## Mean nearest-neighbour distance and density in a set of crystals that contain titanium

Calculations with PBE+D3(BJ), run in VASP, provide the mean nearest-neighbour distance and density of the 16 crystals that contain titanium listed below.

| crystal | structure | mean nearest-neighbour distance (Å) | density (g/cm³) |
|---|---|---|---|
| Ti2IBr2Cl3 | Pm | 2.485 | 3.76 |
| HfTiS4 | P-3m1 | 2.477 | 4.94 |
| Hf3Ti2Te4Se6 | P3m1 | 2.685 | 7.25 |
| Ti3Te2Se4 | P-3m1 | 2.612 | 6.01 |
| HfTiTe2Se2 | Pm | 2.648 | 7.16 |
| TiBr3Cl | C2 | 2.387 | 3.81 |
| Hf3TiSe7S | Cm | 2.563 | 7.03 |
| HfTiSe4 | P-6m2 | 2.626 | 6.63 |
| TiTeSe | P6_3mc | 2.624 | 5.93 |
| Ti3MoSeS7 | P3m1 | 2.425 | 4.10 |
| Ti2NbWS8 | P-6m2 | 2.428 | 4.80 |
| TiSnTe4 | P-3m1 | 2.864 | 6.71 |
| Ti4SeS7 | Pm | 2.414 | 3.65 |
| TiS2 | Fd-3m | 2.410 | 3.36 |
| Ti2SeS3 | Cm | 2.430 | 3.98 |
| Hf3TiTe4Se4 | P3m1 | 2.720 | 7.64 |

A larger mean nearest-neighbour distance is usually accompanied by a higher density in this table. Not every crystal fits. Ti2IBr2Cl3 has a larger mean nearest-neighbour distance than Ti3MoSeS7 (2.485 Å against 2.425 Å), but a lower density (3.76 g/cm³ against 4.10 g/cm³). Among the crystals in the table, TiSnTe4 has the largest mean nearest-neighbour distance, at 2.864 Å, while TiBr3Cl has the smallest, at 2.387 Å.